The table below lists the maximum zone-centre phonon frequency without LO shift and mean nearest-neighbour distance of 17 crystals that contain bismuth, which I calculated with SevenNet-0 in SevenNet. The mean atomic mass needs no calculation beyond the formula itself.

| crystal | structure | mean atomic mass (u) | max. phonon at Γ, no LO shift (cm⁻¹) | mean nearest-neighbour distance (Å) |
|---|---|---|---|---|
| ScGe2BiO6 | Amm2 | 50 | 600.4 | 2.0047 |
| KNb2BiO6 | I-42m | 53 | 703.1 | 2.1727 |
| NaBiO3 | C2/m | 56 | 529.0 | 2.2083 |
| Sr2NbBiO6 | P4/mmm | 57 | 698.8 | 2.2414 |
| LaGa2BiO6 | P4/mmm | 58 | 630.1 | 2.1144 |
| ScSn2BiO6 | Amm2 | 59 | 580.6 | 2.0910 |
| TiBiO3 | R3m | 61 | 483.3 | 2.0546 |
| BiSbO4 | P-4m2 | 66 | 552.7 | 2.1855 |
| Li3LaBiP | P3m1 | 67 | 352.1 | 2.7099 |
| Ca3BiN | Pm-3m | 69 | 272.8 | 2.6633 |
| GaBiN2 | P3m1 | 77 | 551.4 | 2.0818 |
| SnPbBi2O6 | P4/mmm | 84 | 505.1 | 2.3497 |
| TaPb2BiO6 | R-3 | 90 | 686.0 | 2.1716 |
| InBi | zinc blende | 162 | 115.9 | 2.9659 |
| YPtBi | half-Heusler | 164 | 134.0 | 2.9234 |
| In2Au3SnBi3 | P3m1 | 174 | 105.5 | 2.9399 |
| Gd2AuBi4 | P-4m2 | 192 | 113.2 | 3.0788 |

- As a rule in this table, a higher mean atomic mass goes together with a lower maximum zone-centre phonon frequency without LO shift.
- TaPb2BiO6 and NaBiO3 go against this. TaPb2BiO6 has the higher mean atomic mass of the two, 90 u compared with 56 u, but its maximum zone-centre phonon frequency without LO shift, 686.0 cm⁻¹, is higher than the 529.0 cm⁻¹ of NaBiO3.
- Taking only the 10 crystals that contain oxygen, I get a mean maximum zone-centre phonon frequency without LO shift of 596.9 cm⁻¹, against 235.0 cm⁻¹ for all other entries.